This update covers 11 crystals that contain cobalt, with the transverse speed of sound, longitudinal speed of sound and volume per atom of each calculated with EAM in LAMMPS.

| crystal | structure | transverse speed of sound (km/s) | longitudinal speed of sound (km/s) | volume per atom (Å³) |
|---|---|---|---|---|
| CoNiPdPt | P2/m | 2.1 | 4.643 | 12.9 |
| FeCoNi9Pt | P3m1 | 2.7 | 5.238 | 11.1 |
| CoNi2Cu | P2/m | 2.9 | 5.496 | 11.2 |
| Co9Ag | Amm2 | 2.5 | 5.267 | 11.8 |
| Co2Cu2Ag | R-3m | 2.0 | 4.425 | 12.9 |
| Co3Ni2Pd3 | Pmm2 | 2.3 | 4.889 | 12.7 |
| CoCu | I4_1/amd | 2.6 | 5.047 | 11.4 |
| Fe3Co2 | I4/mmm | 2.9 | 5.796 | 11.4 |
| CoNiPt2 | Cm | 1.9 | 4.254 | 12.7 |
| CoNi2Cu | P3m1 | 2.8 | 5.211 | 11.3 |
| CoCuPt2 | P2/m | 1.9 | 4.197 | 12.9 |

For the 4 crystals that contain platinum, the transverse speed of sound comes to 2.1 km/s on average, against 2.6 km/s for the remaining ones. On the whole, the transverse speed of sound follows the longitudinal speed of sound upward, although some crystals may not fit the trend. A case that breaks the pattern is Co9Ag next to CoNi2Cu (P3m1). Its longitudinal speed of sound is higher, 5.267 km/s compared with 5.211 km/s, and still its transverse speed of sound is lower, 2.5 km/s compared with 2.8 km/s.